Table of longitudinal speed of sound, elastic constant C12 and mean nearest-neighbour distance for crystals that contain aluminium

For 18 crystals that contain aluminium, the longitudinal speed of sound, elastic constant C12 and mean nearest-neighbour distance were calculated with SevenNet-0 using SevenNet 0.13.0. The results are given in the table below.

| crystal | structure | longitudinal speed of sound (km/s) | C12 (GPa) | mean nearest-neighbour distance (Å) |
|---|---|---|---|---|
| ScAlCu2O4 | P312 | 6.66 | 66.7 | 1.90 |
| LuAl3O6 | R3 | 7.30 | 157.1 | 1.91 |
| Al4InN5 | R3m | 8.52 | 120.5 | 1.92 |
| Zn3AlGaO6 | R3m | 6.45 | 150.8 | 1.96 |
| Sc2AlBiO6 | R3 | 6.36 | 127.4 | 2.02 |
| LaAl2BiO6 | P4/mmm | 6.72 | 136.3 | 2.05 |
| LaLuYAlO6 | R3 | 5.85 | 128.3 | 2.07 |
| Ba2TaAlO6 | Fm-3m | 5.99 | 124.3 | 2.17 |
| Hf6AlC7 | R-3m | 6.09 | 157.4 | 2.29 |
| AlGa3In2P6 | P3m1 | 5.17 | 50.1 | 2.42 |
| Al4CoAgRu2 | R-3m | 5.65 | 145.1 | 2.49 |
| AlInCo2Cu2 | P3m1 | 4.92 | 135.4 | 2.55 |
| TiAlCoIr | P4mm | 5.28 | 195.9 | 2.55 |
| AlCuAg | P3m1 | 4.30 | 93.7 | 2.60 |
| GaAlSb2 | R3m | 3.80 | 34.5 | 2.69 |
| TiAl3 | Cu3Au type | 5.67 | 83.4 | 2.81 |
| Ta3NbAl12 | Im-3m | 4.88 | 115.8 | 2.82 |
| Zr10Al3Sn3 | P-62m | 4.67 | 85.1 | 2.87 |

A tendency was seen for the mean nearest-neighbour distance to be smaller in crystals with a higher longitudinal speed of sound. An exception was TiAl3, whose longitudinal speed of sound of 5.67 km/s exceeded the 4.92 km/s of AlInCo2Cu2, while its mean nearest-neighbour distance of 2.81 Å was larger than the 2.55 Å of AlInCo2Cu2.

An additional deviation was observed between Al4InN5 and ScAlCu2O4. Compared with ScAlCu2O4, Al4InN5 showed a higher longitudinal speed of sound (8.52 km/s against 6.66 km/s), while its mean nearest-neighbour distance was larger (1.92 Å against 1.90 Å). The largest mean nearest-neighbour distance in the set belonged to Zr10Al3Sn3, at 2.87 Å, while ScAlCu2O4 had the smallest mean nearest-neighbour distance, at 1.90 Å. The calculations say nothing about whether each of these crystals can be prepared. Some have only been proposed in theory.